### Calculated mean nearest-neighbour distance and Poisson's ratio of crystals that contain hafnium

Below are 7 crystals that contain hafnium. For each, mean nearest-neighbour distance and Poisson's ratio were calculated with PBEsol, using the unnamed code.

```
crystal   structure  mean nearest-neighbour distance (Å)  Poisson's ratio
Sc2HfN3       P-3m1                               2.2234           0.1929
Hf3CN2        P-3m1                               2.2537           0.2214
Li2HfF6       P-31m                               2.0120           0.2425
Hf3VN4        Pm-3m                               2.2176           0.2442
HfTiNbN3       P3m1                               2.1652           0.2555
HfO2       P4_2/nmc                               2.0614           0.3450
Hf2Ta3         C2/m                               2.8536           0.3781
```

The Poisson's ratio is highest for Hf2Ta3 (0.3781) and lowest for Sc2HfN3 (0.1929). The mean nearest-neighbour distance and the Poisson's ratio show no clear relation in this table.